For 11 crystals of two elements, the Fermi velocity and density of states near the Fermi level given here were calculated with LDA (VWN), using FLEUR. The crystal structures had been relaxed with PBEsol before these calculations. Unlike the other columns, the mean atomic mass comes from the formula alone and not from the calculations.

| crystal | structure | mean Fermi velocity (×10⁵ m/s) | DOS within 0.2 eV of the Fermi level (states/eV per atom) | mean atomic mass (u) |
|---|---|---|---|---|
| CuIr | P4/mmm | 3.5 | 1.48 | 128 |
| TiCo | CsCl type | 3.2 | 1.38 | 53 |
| AlFe3 | Fm-3m | 2.1 | 1.03 | 49 |
| Ti2Co | antifluorite | 2.8 | 0.96 | 52 |
| LiPd3 | Cu3Au type | 3.3 | 0.90 | 82 |
| SnPb | CsCl type | 11.8 | 0.60 | 163 |
| SrTl | CsCl type | 7.7 | 0.57 | 146 |
| GePb | I-4m2 | 11.7 | 0.51 | 140 |
| Cd3Ni | Cu3Au type | 8.5 | 0.42 | 99 |
| PtTe2 | CdI2 type | 5.8 | 0.41 | 150 |
| AlCu3 | Fm-3m | 11.9 | 0.26 | 54 |

CuIr shows the highest density of states near the Fermi level in the table (1.48 states/eV per atom), while the lowest belongs to AlCu3 (0.26 states/eV per atom). Crystals with a higher Fermi velocity mostly have a lower density of states near the Fermi level. SnPb goes against this trend. Its Fermi velocity is higher than that of PtTe2, 11.8 ×10⁵ m/s against 5.8 ×10⁵ m/s. Yet its density of states near the Fermi level is higher, 0.60 states/eV per atom against 0.41 states/eV per atom. CuIr and Ti2Co form a further exception. The Fermi velocity of CuIr is higher (3.5 ×10⁵ m/s versus 2.8 ×10⁵ m/s), while its density of states near the Fermi level (1.48 states/eV per atom) is higher than that of Ti2Co (0.96 states/eV per atom).